We calculate the density of states near the Fermi level and Fermi velocity of 13 crystals that contain copper with LDA, using VASP 6.6.1, and collect the results in the table below. Before these calculations, another method, PBE, relaxed the structures. The column with the mean atomic mass follows from the formula and does not depend on the calculations.

```
crystal	structure	DOS within 0.2 eV of the Fermi level (states/eV per atom)	mean Fermi velocity (×10⁵ m/s)	mean atomic mass (u)
CuO	P4_2/mmc	0.55	3.0	39.77
GaCuS2	P3m1	0.15	2.3	49.35
InCuO2	P4mm	0.38	4.8	52.59
NiCu	C2/m	1.08	2.3	61.12
CoCu	C2/m	0.94	2.8	61.24
CuSe	NiAs type	0.64	5.4	71.26
InNiCu	P3m1	0.50	5.9	79.02
CuRu	C2/m	0.84	3.3	82.31
CuRh	WC type	1.52	2.6	83.23
NiCuAgSn	F-43m	0.41	8.1	87.20
InCuPd	P3m1	0.36	8.3	94.93
InCuAuSb	P3m1	0.34	9.5	124.27
CuAu	P4/mmm	0.32	11.1	130.26
```

As the mean atomic mass rises, the Fermi velocity tends to rise too. CuRh and InCuO2 go against the tendency. The mean atomic mass of CuRh is higher (83.23 u, compared with 52.59 u), and still its Fermi velocity is lower: 2.6 ×10⁵ m/s compared with 4.8 ×10⁵ m/s.